## Substitution energy, change in volume per atom and density of states near the Fermi level computed for a set of point defects in crystals that contain phosphorus

The substitution energy, change in volume per atom and density of states near the Fermi level given here for 9 point defects in crystals that contain phosphorus are results of PBEsol calculations run in Quantum ESPRESSO.

```
crystal    crystal structure                      defect  substitution energy (eV)  change in volume (%)  DOS within 0.4 eV of the Fermi level (states/eV per atom)
LaRu4P12                Im-3  Ir-doped, cell of 34 atoms                    -0.853                 0.204                                                      0.180
In2BP2N                 P3m1  Ge-doped, cell of 24 atoms                     0.140                 4.688                                                      0.143
LaRu2P2               I4/mmm  Co-doped, cell of 25 atoms                     0.256                -0.629                                                      0.521
SnP                rock salt  Ge-doped, cell of 32 atoms                     0.425                 0.432                                                      0.335
MgPd5P                P4/mmm  Cd-doped, cell of 28 atoms                     0.957                 0.657                                                      0.333
Na2Mn2AsP               P4mm  Sb-doped, cell of 24 atoms                     1.346                 4.777                                                      0.602
BaFe2AsP                I4mm  Cs-doped, cell of 25 atoms                     1.844                 1.881                                                      0.774
Al2PN                   R-3m  Si-doped, cell of 28 atoms                     2.257                 7.555                                                      0.187
B4PN3                     Cm  Si-doped, cell of 40 atoms                     7.011                 5.406                                                      0.081
```

- In general, the substitution energy is higher where the change in volume per atom is larger.
- Ge-doped In2BP2N has a larger change in volume per atom than Ge-doped SnP, 4.688 % against 0.432 %. Its substitution energy is nevertheless lower, 0.140 eV against 0.425 eV.
- The mean change in volume per atom is 5.883 % for the 3 crystals that contain nitrogen and 1.220 % for the others.

The defects are neutral. For their energies, atoms are taken from or given to the pure elements.